# Results for crystals of two elements: band gaps

For 8 crystals of two elements I calculated the band gaps with LC-ωPBE, using VASP 6.6.1. The results are in the table. The crystal structures had been relaxed with HSE06+D3 before these calculations. I took the mean atomic mass directly from the formula, as it did not come out of the calculations.

| crystal | band gap (eV) | mean atomic mass (u) |
|---|---|---|
| TiS3 (P2_1/m) | 5.836 | 36 |
| PbF4 (C2/c) | 8.146 | 57 |
| SnF4 (C2/c) | 10.539 | 39 |
| CO2 (rutile) | 14.125 | 15 |
| GeF4 (C2/c) | 14.195 | 30 |
| SF6 (Im-3m) | 15.285 | 21 |
| SiF4 (C2/c) | 16.122 | 21 |
| CF4 (C2/c) | 17.675 | 18 |

In terms of band gap, CF4 was at the top with 17.675 eV and TiS3 at the bottom with 5.836 eV. Crystals with a larger band gap mostly had a lower mean atomic mass.

SiF4 and CO2 did not fit this. The band gap of SiF4 was larger (16.122 eV against 14.125 eV), but its mean atomic mass was higher, 21 u against 15 u. Down one group, the band gap decreased at each step, as the series CF4 17.675 eV, SiF4 16.122 eV, GeF4 14.195 eV, SnF4 10.539 eV, PbF4 8.146 eV showed.